## Volume per atom, formation energy and effective electron mass computed for a set of crystals that contain silicon

The table lists volume per atom, formation energy and effective electron mass for 8 crystals that contain silicon, calculated with r2SCAN in VASP 6.6.1.

\begin{tabular}{lrrr}
\hline
crystal & volume per atom (Å³) & formation energy (eV/atom) & electron mass (mₑ) \\
\hline
SiSe2 (P6\_222) & 31.740 & -0.2305 & 0.2 \\
HfIn4Si2GeO14 (Cm) & 12.983 & -2.4240 & 0.4 \\
Si3P4 (P-43m) & 18.686 & -0.1390 & 0.4 \\
Mg8Si3Ge (Pm-3m) & 21.203 & -0.2386 & 0.2 \\
LaYSi2O7 (C2/c) & 13.872 & -3.5002 & 0.6 \\
SnSiO4 (P4\_122) & 22.046 & -2.1438 & 0.6 \\
BaHfSi3O9 (P-6c2) & 14.165 & -3.3703 & 0.6 \\
Si3GeO8 (Fmm2) & 18.319 & -2.6913 & 0.6 \\
\hline
\end{tabular}

As a rule, though not without exceptions, the volume per atom is larger for crystals whose formation energy is higher. The tendency does not hold for HfIn4Si2GeO14 and BaHfSi3O9. Although the formation energy of HfIn4Si2GeO14 is higher (−2.4240 eV/atom compared with −3.3703 eV/atom), its volume per atom of 12.983 Å³ is smaller than the 14.165 Å³ of BaHfSi3O9. Of all the entries, SiSe2 reaches the largest volume per atom and HfIn4Si2GeO14 the smallest, with 31.740 Å³ and 12.983 Å³ respectively.